This table covers 7 films that contain niobium. For each one it gives the surface energy and work function. We calculated these with PBEsol, using CP2K.

| crystal | crystal structure | film | surface energy (J/m²) | work function (eV) |
|---|---|---|---|---|
| Ta2NbC3(001) | Immm | 9.5 Å | 3.80 | 4.2 |
| TaNb3Ru4(010) | Cmmm | 5.9 Å | 3.29 | 4.6 |
| TaNbAsP(100) | Imm2 | 10.1 Å | 2.67 | 4.9 |
| TaNbC2(11-20) | P-6m2 | 3.7 Å | 2.39 | 4.1 |
| Hf2Ti2NbC5(010) | Imm2 | 8.9 Å | 1.93 | 4.2 |
| TiNbC2(110) | P4/mmm | 6.6 Å | 1.75 | 3.9 |
| NbAs(110) | I4_1md | 4.9 Å | 1.73 | 4.8 |

There is no clear trend between work function and surface energy in this set of crystals. The work function is largest for TaNbAsP(100), at 4.9 eV. It is smallest for TiNbC2(110), at 3.9 eV. 4 crystals in the table contain carbon. Their mean work function is 4.1 eV. The other crystals have a mean work function of 4.8 eV.